### Calculated maximum zone-centre phonon frequency without LO shift, formation energy and minimum optical phonon frequency for crystals of three elements

The workflow computed maximum zone-centre phonon frequency without LO shift, formation energy and minimum optical phonon frequency for 7 crystals of three elements. It used PBE as the method and VASP as the program. The results are collected in the following table.

```
crystal,structure,"max. phonon at Γ, no LO shift (cm⁻¹)",formation energy (eV/atom),min. optical phonon at Γ (cm⁻¹)
Sc3AlN4,C2/m,653,-1.659,180.33
Sc2AlN3,R3,682,-1.548,163.22
Ti4C3N,Pm-3m,590,-1.137,284.67
YNiBi,half-Heusler,174,-0.695,143.12
Al4P3N,Amm2,540,-0.607,101.13
Hg4Te3Se,R3m,148,-0.163,16.69
CuAgAu2,P4/mmm,182,-0.063,64.05
```

The highest formation energy in the table is that of CuAgAu2, -0.063 eV/atom. The lowest is that of Sc3AlN4, -1.659 eV/atom. Crystals with a higher formation energy mostly have a lower minimum optical phonon frequency. Compare Ti4C3N with Sc3AlN4. The formation energy is -1.137 eV/atom for Ti4C3N and -1.659 eV/atom for Sc3AlN4, so it is higher for Ti4C3N. The minimum optical phonon frequency is 284.67 cm⁻¹ for Ti4C3N and 180.33 cm⁻¹ for Sc3AlN4, which is higher for Ti4C3N. The mean formation energy is -1.238 eV/atom for the 4 crystals that contain nitrogen and -0.307 eV/atom for all others.